Each row of the table is one of 11 crystals with the hcp structure, and the columns give the density and volume per atom. These values were obtained by calculation with PBE+D4 in VASP.

```
crystal  density (g/cm³)  volume per atom (Å³)
Os                  22.5                  14.0
Ir                  22.4                  14.2
Re                  21.1                  14.7
Pd                  11.8                  15.0
Tc                  11.4                  14.1
Ag                  10.5                  17.1
Sb                   7.8                  25.9
Zn                   7.5                  14.5
Zr                   6.6                  23.1
S                    3.3                  16.2
Mg                   1.8                  22.5
```

In this table, volume per atom and density tend to pull against each other, with a larger volume per atom in most cases pairing with a lower density. Sb and S run against this tendency. Sb has the larger volume per atom of the two (25.9 Å³ and 16.2 Å³), while its density is higher (7.8 g/cm³ and 3.3 g/cm³). It may seem odd that Sb is denser than S even though it has the larger volume per atom. The reason is that its atoms are heavier on average, with 121.76 u against 32.06 u. Start by finding the ends of the range. Os has the highest density in the table, 22.5 g/cm³, and Mg has the lowest density, 1.8 g/cm³. For Os, the volume per atom is 14.0 Å³ and the density is 22.5 g/cm³. For Tc, the volume per atom is 14.1 Å³, close to that of Os, but the density is 11.4 g/cm³.